Here you find calculated change in volume per atom, maximum gap near the Fermi level and distance to the site's neighbours for 19 point defects in crystals that contain carbon. The method is r2SCAN, and the program is the unnamed code.

| crystal | crystal structure | defect | change in volume (%) | max. gap near the Fermi level (eV) | mean distance to neighbours (Å) |
|---|---|---|---|---|---|
| CO2 | P3_121 | Al-doped, cell of 54 atoms | 4.7 | 6.90 | 1.6920 |
| KCaCO3F | P-6m2 | Na-doped, cell of 28 atoms | −2.4 | 5.00 | 2.7621 |
| CaZnC2O6 | R-3 | Ga-doped, cell of 40 atoms | 1.9 | 4.22 | 1.8092 |
| CdCN2 | R-3m | B-doped, cell of 64 atoms | 0.0 | 2.70 | 1.3355 |
| LaCO | C2/m | Ti-doped, cell of 24 atoms | −6.7 | 2.57 | 1.9828 |
| CuBC4N4 | P-43m | In-doped, cell of 40 atoms | 2.7 | 2.49 | 2.0709 |
| Si4GeC5 | R3m | B-doped, cell of 40 atoms | −1.5 | 2.27 | 1.7830 |
| HfSi4C5 | I-4 | N-doped, cell of 40 atoms | −0.6 | 2.00 | 1.9357 |
| AgCSN | Pnnm | Bi-doped, cell of 32 atoms | 3.4 | 1.73 | 2.2314 |
| CuCSN | R3m | Ge-doped, cell of 52 atoms | 1.3 | 1.57 | 1.6729 |
| SiC | P6_3mc | 3.12% B | 0.7 | 1.37 | 1.9478 |
| CaC2 | C2/m | Si-doped, cell of 72 atoms | 1.1 | 1.37 | 1.6737 |
| Al2CS | R3m | N-doped, cell of 64 atoms | −0.8 | 1.25 | 1.9917 |
| Si4GeSnC4 | I-4 | Ga-doped, cell of 40 atoms | 0.2 | 0.90 | 2.2862 |
| SnC | P6_3mc | B-doped, cell of 36 atoms | 0.8 | 0.80 | 2.2129 |
| ScAl3C3 | P6_3/mmc | Sn-doped, cell of 56 atoms | 1.1 | 0.59 | 2.1699 |
| TiSiC2 | R3m | N-doped, cell of 48 atoms | −0.4 | 0.52 | 1.9789 |
| Al4C3 | R-3m | Fe-doped, cell of 49 atoms | 0.1 | 0.51 | 1.9260 |
| SrB2C2 | I4/mcm | Ga-doped, cell of 40 atoms | 3.2 | 0.26 | 1.8427 |

Distance to the site's neighbours and maximum gap near the Fermi level seem unrelated in this set of crystals. Neither follows the other in a clear way. Of all crystals in the table, Al-doped CO2 has the largest maximum gap near the Fermi level (6.90 eV). Ga-doped SrB2C2 has the smallest maximum gap near the Fermi level (0.26 eV).